Calculated effective electron mass, shear modulus and longitudinal speed of sound of crystals that contain beryllium

The table below gives effective electron mass, shear modulus and longitudinal speed of sound for 11 crystals that contain beryllium, calculated with PBE using VASP.

| crystal | structure | electron mass (mₑ) | shear modulus (GPa) | longitudinal speed of sound (km/s) |
|---|---|---|---|---|
| MgBe3O4 | I-42m | 0.46 | 99.50 | 10.30 |
| Be3HgO4 | I-42m | 0.30 | 74.81 | 6.37 |
| Be2SiGeAs4 | I-4 | 0.30 | 54.41 | 5.76 |
| Zn3BeS4 | P-43m | 0.22 | 39.21 | 5.86 |
| LiBeAs | P6_3/mmc | 0.26 | 35.32 | 5.48 |
| Zn2Be2TeSe3 | Pmm2 | 0.18 | 34.65 | 4.67 |
| BeHgS2 | R3m | 0.14 | 27.22 | 4.19 |
| Be2HgTe2Se | I-4m2 | 0.10 | 27.10 | 3.79 |
| Be2Cd2TeSe3 | Pmm2 | 0.13 | 24.88 | 4.10 |
| BeCd2Se2S | Imm2 | 0.13 | 22.61 | 4.15 |
| Mg2BeCd2Te5 | R3m | 0.13 | 13.92 | 3.46 |

Across the table, a higher longitudinal speed of sound tends to go with a higher shear modulus. BeCd2Se2S and Be2HgTe2Se are an example where the tendency fails: the longitudinal speed of sound of BeCd2Se2S is higher (4.15 km/s against 3.79 km/s), and still its shear modulus, 22.61 GPa, is lower than the 27.10 GPa found for Be2HgTe2Se.